All values in the table were calculated with PET-OMAD-S in UPET and give the longitudinal speed of sound, volume per atom, Debye temperature and Poisson's ratio of 15 crystals that contain silver.

| crystal | longitudinal speed of sound (km/s) | volume per atom (Å³) | elastic Debye temperature (K) | Poisson's ratio |
|---|---|---|---|---|
| AgAuI2 (P3m1) | 2.60 | 33.027 | 96 | 0.43 |
| InAg3Au3Sn (P-6m2) | 3.18 | 18.066 | 159 | 0.41 |
| Ag6BiPS6 (R3) | 2.84 | 21.013 | 138 | 0.41 |
| AlCu2Ag (Pm) | 4.57 | 13.628 | 281 | 0.38 |
| ZnAl4Ag2Pd (Amm2) | 4.48 | 15.598 | 264 | 0.38 |
| Mg2AgAuSb2 (P-4m2) | 3.50 | 22.519 | 188 | 0.37 |
| Hf4InAg (C2/m) | 3.40 | 20.804 | 187 | 0.37 |
| AgPtBi2 (P-3m1) | 2.97 | 23.825 | 161 | 0.36 |
| CdAg2SnTe3S (Cc) | 3.20 | 30.329 | 161 | 0.36 |
| Ga2CuAgSe4 (P1) | 3.87 | 23.103 | 216 | 0.36 |
| CdCuAgGeTe4 (I-4) | 3.40 | 29.688 | 178 | 0.35 |
| AgMo3 (Cu3Au type) | 5.62 | 15.366 | 369 | 0.34 |
| Al2GaAg3S6 (P31m) | 5.04 | 18.047 | 320 | 0.33 |
| Cs2InAgBr3Cl3 (Cmmm) | 2.86 | 30.838 | 162 | 0.30 |
| Ca2AgGe (Amm2) | 3.80 | 24.855 | 234 | 0.29 |

As a tendency, a lower longitudinal speed of sound is found together with a larger volume per atom. CdCuAgGeTe4 runs against this tendency: its volume per atom is larger than that of Ag6BiPS6 (29.688 Å³ vs. 21.013 Å³), but its longitudinal speed of sound is higher (3.40 km/s vs. 2.84 km/s). Ca2AgGe and InAg3Au3Sn also run counter to the trend, with volume per atom values of 24.855 Å³ and 18.066 Å³ but longitudinal speed of sound values of 3.80 km/s and 3.18 km/s, respectively, i.e., a larger volume per atom but a higher longitudinal speed of sound for Ca2AgGe. In the table, the largest volume per atom belongs to AgAuI2 (33.027 Å³) and the smallest volume per atom to AlCu2Ag (13.628 Å³). Nearly equal volume per atom does not imply similar longitudinal speed of sound: InAg3Au3Sn and Al2GaAg3S6 have 18.066 Å³ and 18.047 Å³, but 3.18 km/s and 5.04 km/s.